## Computed density of states near the Fermi level and maximum atomic spin moment for point defects in crystals that contain iron

The table lists the density of states near the Fermi level and maximum atomic spin moment of 15 point defects in crystals that contain iron, calculated with LDA in SIESTA 5.4.2. A relaxation with PBE precedes these calculations and supplies the crystal structures.

```
crystal      crystal structure                                                               defect  DOS within 0.4 eV of the Fermi level (states/eV per atom)  max. spin moment of an atom (μB)
FePd3               Cu3Au type                                                               25% Mn                                                       0.95                              3.98
GeFe2O4                 spinel                                           Ag-doped, cell of 28 atoms                                                       0.61                              3.73
Fe4O3F5                   Amm2                            O vacancy (site 3 of 3), cell of 23 atoms                                                       0.61                              3.57
MnFe2Ni7Pd2                 Pm                                                             14.3% Al                                                       0.89                              3.35
FeCuIr4Se8               F-43m                 Se vacancy (next to 1 Fe and 3 Ir), cell of 27 atoms                                                       0.57                              3.30
SrFeO2                  P4/mmm                                                              12.5% P                                                       0.60                              3.02
FeCoNiPt                  Pmmm                        25% Au, −1% biaxial strain in the (001) plane                                                       0.91                              2.89
FeNi3                   I4/mmm                                                               20% Zn                                                       1.08                              2.78
Fe2NiPt                   Cmmm                                                             12.5% Co                                                       0.86                              2.76
Fe3CoNiPd                 Amm2                                                               25% Pt                                                       1.00                              2.75
Fe2Ni                   I4/mmm                                                             11.1% Zn                                                       0.90                              2.48
CsFeSe2                   Immm                                         Cs vacancy, cell of 31 atoms                                                       0.67                              2.27
Fe                        Fmmm  Ru-doped, −1.2% biaxial strain in the (110) plane, cell of 32 atoms                                                       1.40                              1.42
FeReAs                   P-62m                                                             16.7% Ni                                                       0.82                              0.66
Ti2FeCo                 P4/mmm                                                               25% Mn                                                       0.72                              0.01
```

Sorting by maximum atomic spin moment leaves the density of states near the Fermi level without a recognizable pattern. Among the 3 crystals that contain oxygen, the mean density of states near the Fermi level is 0.61 states/eV per atom, against 0.90 states/eV per atom for all other entries. The highest density of states near the Fermi level belongs to Ru-doped Fe (1.40 states/eV per atom), the lowest to the Se vacancy in FeCuIr4Se8 (0.57 states/eV per atom).